# Calculated minimum direct gaps of crystals with the wurtzite structure

The following table reports calculated minimum direct gaps for 6 crystals with the wurtzite structure, obtained with PBEsol in SIESTA 5.4.2. Structural relaxation had been carried out separately with r2SCAN before the properties were computed. The mean atomic mass is determined by the composition and is therefore not an outcome of the calculations.

```
crystal  minimum direct gap (eV)  mean atomic mass (u)
SiGe                         0.5                  50.4
CuCl                         1.0                  49.5
ZnS                          2.4                  48.7
SiC                          3.9                  20.0
BP                           2.7                  20.9
ZnSe                         1.4                  72.2
```

Values of the minimum direct gap span the interval between 0.5 eV, found for SiGe, and 3.9 eV, found for SiC. In general, the minimum direct gap decreases as the mean atomic mass increases, so that a higher mean atomic mass mostly goes with a smaller minimum direct gap. For ZnSe and SiGe the trend is reversed: ZnSe has the higher mean atomic mass of the two (72.2 u against 50.4 u), while its minimum direct gap is larger (1.4 eV against 0.5 eV).